Crystals that contain sulfur with their calculated Poisson's ratio and density

Listed are 9 crystals that contain sulfur and their Poisson's ratio and density. The calculations used PBE and were carried out in VASP 6.6.1.

| crystal | Poisson's ratio | density (g/cm³) |
|---|---|---|
| RbLiS (P6_3/mmc) | 0.215 | 2.69 |
| Ca6Ge2SO (Fm-3m) | 0.218 | 2.89 |
| GeSnS2 (R3m) | 0.259 | 4.60 |
| MnS (R-3m) | 0.273 | 4.28 |
| Zn4TeSe2S (P3m1) | 0.295 | 4.97 |
| YS (rock salt) | 0.296 | 4.76 |
| CdHgTeS (P-4m2) | 0.354 | 6.26 |
| CdHg3SeS3 (Amm2) | 0.357 | 6.66 |
| PdS (wurtzite) | 0.457 | 5.88 |

The Poisson's ratio mostly follows the density. A higher density usually comes with a higher Poisson's ratio. Compare GeSnS2 with MnS. With 4.60 g/cm³ against 4.28 g/cm³, GeSnS2 has the higher density. Its Poisson's ratio, however, is lower, at 0.259 against 0.273. CdHg3SeS3 has the highest density in the table, 6.66 g/cm³. The lowest density belongs to RbLiS, at 2.69 g/cm³.